# Minimum direct gaps for crystals that contain hafnium

We calculated the minimum direct gaps of 21 crystals that contain hafnium with LDA, using ABINIT 10.8.3, and the results are listed below. Structure relaxation was done beforehand, using r2SCAN. The mean atomic mass does not come out of the calculations but follows from the chemical formula.

| crystal | structure | mean atomic mass (u) | minimum direct gap (eV) |
|---|---|---|---|
| HfGaAu | half-Heusler | 148.39 | 0.85 |
| HfSiC2 | P6_3mc | 57.65 | 1.10 |
| HfGeO4 | P-4m2 | 52.52 | 1.19 |
| HfSiC2 | R3m | 57.65 | 1.21 |
| HfGe3O8 | P2/m | 43.70 | 1.52 |
| HfSnO4 | P-4m2 | 60.20 | 2.03 |
| Hf2N2O | I4/mmm | 80.20 | 2.15 |
| HfTiO4 | P-4m2 | 48.39 | 2.41 |
| HfSiO4 | P-4m2 | 45.10 | 2.60 |
| Li2HfN2 | P-3m1 | 44.08 | 2.63 |
| Hf2CN4 | P-3m1 | 60.72 | 2.67 |
| Hf2SiSnO8 | Cmm2 | 52.65 | 2.89 |
| HfSnO4 | P2_1/m | 60.20 | 2.90 |
| Zr2HfTiO8 | C222 | 44.73 | 2.94 |
| Sr2ZrHfO6 | Fm-3m | 54.09 | 3.44 |
| Ba2SrHf3O9 | P4/mmm | 69.45 | 3.77 |
| BaSrHf2O6 | P4/mmm | 67.79 | 3.81 |
| Zr2HfSnO8 | C222 | 50.64 | 3.97 |
| Mg4HfSiO8 | F-43m | 30.84 | 4.38 |
| HfSiO4 | P321 | 45.10 | 4.43 |
| HfO2 | C2/m | 70.16 | 5.13 |

The minimum direct gap ranges from 0.85 eV for HfGaAu up to 5.13 eV for HfO2. Sorting by mean atomic mass does not bring any clear order into minimum direct gap for this set. Do not expect a monotonic group trend in minimum direct gap here. The series is HfSiO4 (P-4m2) 2.60 eV, HfGeO4 1.19 eV, HfSnO4 (P-4m2) 2.03 eV.

Keep in mind that not every crystal listed here has necessarily been made. Some are known only from calculations, and these calculations cannot show whether they can be made.